### Calculated surface energy and mean nearest-neighbour distance of films that contain germanium

This table presents the surface energy and mean nearest-neighbour distance of 11 films that contain germanium. The values were computed with PET-OMat-S+D3(BJ) using UPET.

| crystal | crystal structure | film | surface energy (J/m²) | mean nearest-neighbour distance (Å) |
|---|---|---|---|---|
| Ge3N4(0001) | P6_3/m | 4.7 Å | 2.28 | 1.7978 |
| ZrGeO4(001) | I4_1/a | 13.2 Å | 1.22 | 1.8454 |
| In2Ge2O7(110) | C2/m | 5.3 Å | 1.05 | 1.8377 |
| ZnGeN2(11-20) | R3m | 8.0 Å | 1.52 | 1.8576 |
| Ge2SiN4(010) | P2_1/m | 6.0 Å | 2.41 | 1.7297 |
| GeSnO4(100) | Cmmm | 12.9 Å | 1.29 | 1.9217 |
| ZnGeP2(110) | I-42d | 7.8 Å | 1.03 | 2.3092 |
| In2GeTe(110) | I-42d | 9.0 Å | 0.50 | 2.7101 |
| Si3GeO8(010) | Immm | 9.1 Å | 1.58 | 1.7541 |
| Zr2Pt2SiGe(11-20) | R3m | 4.4 Å | 2.17 | 2.5080 |
| Si2GeN4(010) | P2_1/m | 4.4 Å | 2.84 | 1.7031 |

A larger mean nearest-neighbour distance is usually accompanied by a lower surface energy in this table. Not every crystal fits. Zr2Pt2SiGe(11-20) has a larger mean nearest-neighbour distance than In2Ge2O7(110) (2.5080 Å against 1.8377 Å), but a higher surface energy (2.17 J/m² against 1.05 J/m²). Of all the entries, In2GeTe(110) shows the largest mean nearest-neighbour distance (2.7101 Å) and Si2GeN4(010) the smallest (1.7031 Å).